## Comparing volume per atom and density across crystals of space group R3m

We calculated the volume per atom and density of 10 crystals of space group R3m with MACE-MPA-0. The calculations were run in MACE. The results are in the table. The column with the mean atomic mass needs no calculation. The formula is enough to find it.

| crystal | volume per atom (Å³) | mean atomic mass (u) | density (g/cm³) |
|---|---|---|---|
| CeO | 19.97 | 78.1 | 6.49 |
| KTaO3 | 13.11 | 53.6 | 6.79 |
| NiPd2Pt | 14.47 | 116.7 | 13.38 |
| Si2GeSn | 24.41 | 61.9 | 4.21 |
| Al3In2Sb5 | 32.25 | 91.9 | 4.73 |
| Si7Ge | 20.75 | 33.7 | 2.69 |
| ZrTiPb2O6 | 14.05 | 64.9 | 7.67 |
| CdSnO3 | 13.92 | 55.8 | 6.66 |
| Mg5Zn3Se8 | 20.48 | 59.3 | 4.81 |
| Si9Pb | 22.19 | 46.0 | 3.44 |

The largest volume per atom belongs to Al3In2Sb5, with 32.25 Å³. The smallest volume per atom belongs to KTaO3, with 13.11 Å³. In most cases, a larger volume per atom goes with a lower density. There may be exceptions. Al3In2Sb5 does not fit the trend when compared with Si7Ge. It has the larger volume per atom of the two (32.25 Å³ and 20.75 Å³). However, its density is higher (4.73 g/cm³ and 2.69 g/cm³). The atoms of Al3In2Sb5 take up more room than those of Si7Ge. Even so, Al3In2Sb5 is denser. This is because its atoms are heavier, with a mean mass of 91.9 u against 33.7 u. The 4 crystals that contain oxygen have a mean volume per atom of 15.26 Å³. For the rest, the mean is 22.43 Å³.